### Calculated change in volume per atom and distance to the site's neighbours of point defects in crystals that contain arsenic

The 15 point defects in crystals that contain arsenic below are listed with their change in volume per atom and distance to the site's neighbours, computed by SevenNet-0+D3(BJ) in SevenNet 0.13.0.

```
crystal       crystal structure                      defect  change in volume (%)  mean distance to neighbours (Å)
AlAs                zinc blende  Be-doped, cell of 32 atoms                 −1.41                           2.3075
Al3AsP2                      Cm                     12.5% S                 −0.85                           2.3721
Ga5InAsP5                  P3m1                      20% Ti                  0.66                           2.4156
ZnSiAs2                   I-42d                      25% Ga                  1.23                           2.4337
Al4AsP3                     R3m  Ge-doped, cell of 32 atoms                  0.86                           2.4342
Nb6AsP5                      C2                    16.7% Ti                 −0.84                           2.5140
AlGa2AsP2                  P3m1  In-doped, cell of 24 atoms                  1.91                           2.5298
GaIn2AsP2                    Cc                    8.33% Sn                  0.00                           2.5693
Ga2InAs2P                  P3m1                       25% S                 −1.27                           2.5739
In3As2P                    Pmm2   S-doped, cell of 24 atoms                  0.40                           2.6184
AlIn5As6                     Cm  Se-doped, cell of 36 atoms                  0.17                           2.6419
Al4Ga4Sb5As3                 Cm  Te-doped, cell of 32 atoms                  0.01                           2.6984
Ga4InAs3P2                  R3m                    8.33% Bi                  1.59                           2.7155
In3SbAs2                  I-4m2  Sn-doped, cell of 30 atoms                 −0.09                           2.7516
As2Te3                     R-3m  Bi-doped, cell of 35 atoms                  0.17                           3.0235
```

No clear relation between distance to the site's neighbours and change in volume per atom appears in this table. Similar distance to the site's neighbours does not imply similar change in volume per atom: Te-doped Al4Ga4Sb5As3 and Ga4InAs3P2 with 8.33% Bi have values of distance to the site's neighbours of 2.6984 Å and 2.7155 Å, yet values of change in volume per atom of 0.01 % and 1.59 %. Bi-doped As2Te3 has the largest distance to the site's neighbours in the table, 3.0235 Å. The smallest is that of Be-doped AlAs, 2.3075 Å.